### Chlorine interstitials in crystals that contain chlorine: gap between filled and empty levels, maximum atomic spin moment and defect formation energy

The table below lists 7 chlorine interstitials in crystals that contain chlorine with their gap between filled and empty levels, maximum atomic spin moment and defect formation energy, all calculated with PBEsol in VASP 6.6.1.

```
crystal,crystal structure,defect,gap between filled and empty levels (eV),max. spin moment of an atom (μB),defect formation energy (eV)
CsCl,rock salt,"Cl interstitial, cell of 33 atoms",0.000,0.32,5.3
La2NCl3,Ibam,"Cl interstitial, cell of 25 atoms",0.000,0.15,0.6
BaSrCl4,P4/mmm,"Cl interstitial, cell of 25 atoms",0.021,0.35,1.0
Na2CdCl4,Pbam,"Cl interstitial, cell of 29 atoms",0.069,0.36,1.2
Li6ZnCl8,Fm-3m,"Cl interstitial, cell of 31 atoms",0.419,0.41,2.2
Li5BrCl4,Immm,"Cl interstitial, cell of 31 atoms",0.450,0.34,2.1
CaCl2,Pnnm,"Cl interstitial, cell of 25 atoms",0.482,0.40,4.6
```

Crystals with a larger gap between filled and empty levels tend to have a larger maximum atomic spin moment as well, though not in every case. One exception is the Cl interstitial in Li5BrCl4 compared with the Cl interstitial in Na2CdCl4: the Cl interstitial in Li5BrCl4 has the larger gap between filled and empty levels of the two (0.450 eV against 0.069 eV), yet its maximum atomic spin moment is smaller (0.34 μB against 0.36 μB).